### A table of formation energy, transverse speed of sound and volume per atom for crystals of four elements

We begin with a table of 9 crystals of four elements and their formation energy, transverse speed of sound and volume per atom. The values come from calculations with PBE, carried out in VASP.

```
crystal             formation energy (eV/atom)  transverse speed of sound (km/s)  volume per atom (Å³)
Hg4Te2SeS (P3m1)                         -0.13                              1.29                  32.8
SrZnAlSi2 (P3m1)                         -0.19                              2.73                  22.6
AlGa4InAs6 (C222)                        -0.34                              2.75                  24.6
V4Co4Si3Sn (P-43m)                       -0.42                              3.78                  14.0
Li4Zn4AsP3 (P-43m)                       -0.55                              3.52                  16.3
YSc2AlN4 (Cmmm)                          -1.56                              5.11                  11.6
BaZr2PbO6 (P4/mmm)                       -2.88                              3.45                  14.9
Sc2TaNbO8 (P2)                           -3.16                              3.46                  11.9
Ba2ZrTiO6 (Fm-3m)                        -3.19                              4.01                  14.1
```

The volume per atom and the transverse speed of sound tend to move in opposite directions: where the volume per atom is larger, the transverse speed of sound is mostly lower. Ba2ZrTiO6 and Sc2TaNbO8 are one example that goes against this tendency. Ba2ZrTiO6 has the larger volume per atom (14.1 Å³ against 11.9 Å³), but its transverse speed of sound is higher: 4.01 km/s against 3.46 km/s. The transverse speed of sound ranges from 1.29 km/s for Hg4Te2SeS to 5.11 km/s for YSc2AlN4.